**Overview of density of states near the Fermi level and work function in films with (010) faces**

The table below lists the density of states near the Fermi level and work function of 12 films with (010) faces, all calculated with PBE in GPAW.

<table>
<tr><th>crystal</th><th>crystal structure</th><th>film</th><th>DOS within 0.2 eV of the Fermi level (states/eV per atom)</th><th>work function (eV)</th></tr>
<tr><td>Ta3CN2(010)</td><td>Amm2</td><td>4.6 Å</td><td>1.06</td><td>4.303</td></tr>
<tr><td>TiMoGe2(010)</td><td>P-6m2</td><td>6.1 Å</td><td>0.97</td><td>3.815</td></tr>
<tr><td>TaWMo(010)</td><td>Cmmm</td><td>13.5 Å</td><td>0.66</td><td>4.575</td></tr>
<tr><td>CoNiGe2(010)</td><td>Pmc2_1</td><td>17.9 Å</td><td>0.39</td><td>4.411</td></tr>
<tr><td>Ti3MoN2(010)</td><td>Imm2</td><td>6.3 Å</td><td>1.03</td><td>3.510</td></tr>
<tr><td>TaNbW2(010)</td><td>–</td><td>9 Å, Nb at the surface</td><td>0.79</td><td>4.652</td></tr>
<tr><td>Al3CoNi2(010)</td><td>Cmmm</td><td>18.4 Å</td><td>0.57</td><td>4.841</td></tr>
<tr><td>PtIrSi2(010)</td><td>P2_1/m</td><td>5.4 Å</td><td>0.43</td><td>4.814</td></tr>
<tr><td>VW2Si4Ge2(010)</td><td>Fmmm</td><td>8.0 Å</td><td>0.68</td><td>4.285</td></tr>
<tr><td>MoSi2C3(010)</td><td>Imm2</td><td>19.3 Å</td><td>0.39</td><td>5.199</td></tr>
<tr><td>AlNiCu(010)</td><td>Imm2</td><td>9.8 Å</td><td>0.52</td><td>4.386</td></tr>
<tr><td>Ni2Pd2Si2GeSn(010)</td><td>–</td><td>12 Å, Sn at the surface</td><td>0.49</td><td>4.390</td></tr>
</table>

There is a general trend in the table for the work function to be smaller where the density of states near the Fermi level is higher. The trend does not hold for TaNbW2(010) and AlNiCu(010). TaNbW2(010) has a higher density of states near the Fermi level than AlNiCu(010) (0.79 states/eV per atom and 0.52 states/eV per atom). Its work function of 4.652 eV is still larger than the 4.386 eV of AlNiCu(010).